Calculated substitution energy, distance to the site's neighbours and maximum atomic spin moment of arsenic-doped crystals

For 13 arsenic-doped crystals, the table shows the substitution energy, distance to the site's neighbours and maximum atomic spin moment. These were obtained from PBE calculations in VASP 6.6.1.

| crystal | crystal structure | defect | substitution energy (eV) | mean distance to neighbours (Å) | max. spin moment of an atom (μB) |
|---|---|---|---|---|---|
| SiGe3O8 | Cmmm | As-doped, cell of 24 atoms | 6.40 | 2.46 | 0.340 |
| Li2TaNbO6 | R3 | As-doped, cell of 40 atoms | 6.33 | 2.65 | 0.284 |
| ZnCdO2 | R3m | As-doped, cell of 28 atoms | 4.34 | 2.50 | 0.291 |
| HfSiC2 | P3m1 | As-doped, cell of 32 atoms | 2.92 | 2.24 | 0.128 |
| Ca2ZrHfS6 | R3 | As-doped, cell of 30 atoms | 2.57 | 2.90 | 0.307 |
| BaMgSe2 | R-3m | As-doped, cell of 28 atoms | 2.48 | 2.86 | 0.276 |
| MgZnSeS | Pmm2 | As-doped, cell of 32 atoms | 2.39 | 2.54 | 0.300 |
| Al4Te2SeS | Pm | As-doped, cell of 32 atoms | 1.85 | 2.46 | 0.254 |
| SnSeS | C2 | As-doped, cell of 24 atoms | 1.61 | 2.72 | 0.226 |
| CsMn2P2 | I4/mmm | As-doped, cell of 25 atoms | 0.48 | 2.39 | 1.903 |
| S | P3_221 | As-doped, cell of 27 atoms | 0.47 | 2.27 | 0.339 |
| V6GaSi | Pm-3 | As-doped, cell of 32 atoms | 0.05 | 2.67 | 0.140 |
| CoMoGe | P-62m | As-doped, cell of 27 atoms | −0.16 | 2.54 | 0.841 |

The maximum atomic spin moment ranges from 0.128 μB for As-doped HfSiC2 to 1.903 μB for As-doped CsMn2P2. The distance to the site's neighbours does not follow the maximum atomic spin moment in any clear way in this table.

The defect energies assume exchange of atoms with the pure elements. The defects are neutral.